The numbers in this table are calculated, not measured: density of states near the Fermi level and volume per atom for 11 crystals of space group P4/mmm that contain arsenic, from PBEsol runs in VASP. Mean atomic mass comes straight from the formula, not from the calculations.

```
crystal     mean atomic mass (u)  DOS within 0.2 eV of the Fermi level (states/eV per atom)  volume per atom (Å³)
Li5HfAs2N                  41.89                                                      0.105                  14.6
GaPd5As                    96.68                                                      0.124                  15.1
TlPd5As                   115.91                                                      0.150                  16.1
ZrZn4As2P2                 62.73                                                      0.184                  19.2
Zn2AsH                     51.67                                                      0.265                  14.0
CsZn4Bi2As                110.91                                                      0.276                  26.5
Zn4HgAs3                   85.86                                                      0.287                  20.2
LuAl2InAs4                 80.43                                                      0.321                  20.6
Li5MoAs2N                  32.72                                                      0.372                  13.2
Li6AsP                     18.44                                                      0.445                  14.3
LuPb2AsS6                  85.67                                                      0.683                  23.9
```

Mean atomic mass and volume per atom tend to go up together here: where the mean atomic mass is higher, the volume per atom is mostly larger as well. Not every pair follows it. For TlPd5As the mean atomic mass is 115.91 u and for LuPb2AsS6 it is 85.67 u, but the volume per atom of TlPd5As (16.1 Å³) is smaller than that of LuPb2AsS6 (23.9 Å³).